Below are substitution energy and change in volume per atom of 7 silver-doped crystals, all computed with r2SCAN in the unnamed code.

| crystal | crystal structure | defect | substitution energy (eV) | change in volume (%) |
|---|---|---|---|---|
| LiNbO3 | R3c | Ag-doped, cell of 40 atoms | 4.143 | 3.07 |
| ZnO | zinc blende | Ag-doped, cell of 32 atoms | 4.191 | 1.74 |
| MnAl2O4 | spinel | Ag-doped, cell of 56 atoms | 4.730 | 0.67 |
| AlPt | P2_13 | Ag-doped, cell of 32 atoms | 1.778 | 0.65 |
| CdS | wurtzite | Ag-doped, cell of 36 atoms | 2.397 | −0.48 |
| Hg4TeSe3 | P3m1 | Ag-doped, cell of 32 atoms | 0.382 | −1.04 |
| ZnHg2Te3 | C2 | Ag-doped, cell of 24 atoms | 0.595 | −3.10 |

The substitution energy is highest for Ag-doped MnAl2O4, at 4.730 eV, and lowest for Ag-doped Hg4TeSe3, at 0.382 eV. Crystals with a higher substitution energy mostly have a larger change in volume per atom as well. Compare Ag-doped MnAl2O4 with Ag-doped LiNbO3. With 4.730 eV, Ag-doped MnAl2O4 has the higher substitution energy (against 4.143 eV), yet its change in volume per atom of 0.67 % is smaller than the 3.07 % of Ag-doped LiNbO3. The 3 entries that contain oxygen average 4.355 eV in substitution energy, against 1.288 eV for all other entries. The energies given are for neutral defects and for atoms exchanged with the pure elements.